Below are volume per atom and density of 13 crystals that contain tin. None of the values is measured. They were computed in tblite 0.8.0 with GFN1-xTB. The formula determines the mean atomic mass. No calculation was involved.

```
crystal,volume per atom (Å³),mean atomic mass (u),density (g/cm³)
Si4Sn (R3m),23.7,46,3.2
Si3Sn (Pmn2_1),24.2,51,3.5
Si5GeSn2 (R3m),24.6,56,3.8
Si2Sn (P-3m1),24.9,58,3.9
Si5Sn3 (Cmm2),24.5,62,4.2
Si7Ge3Sn4 (Imm2),25.2,64,4.2
Si5Ge2Sn3 (Cm),25.2,64,4.2
Si3GeSn2 (Cm),25.5,66,4.3
SiGe2Sn (P31m),25.6,73,4.7
Ge9Sn (Cm),25.0,77,5.1
SiGe7Sn2 (Cm),25.4,77,5.1
Ge13Sn3 (Cm),25.6,81,5.3
Ge3Sn4C (P-43m),24.0,88,6.1
```

- Sorting by density roughly sorts by mean atomic mass too. The crystals with a higher density mostly show a higher mean atomic mass.
- Density is the mean atomic mass divided by the volume per atom. With mass in u and volume in Å³, multiplying by 1.6605 gives g/cm³.
- Split the table by whether the crystals contain silicon. The 10 that do average 4.1 g/cm³ in density. The rest average 5.5 g/cm³.
- No crystal here exceeds Ge3Sn4C in density, at 6.1 g/cm³. None falls below Si4Sn, at 3.2 g/cm³.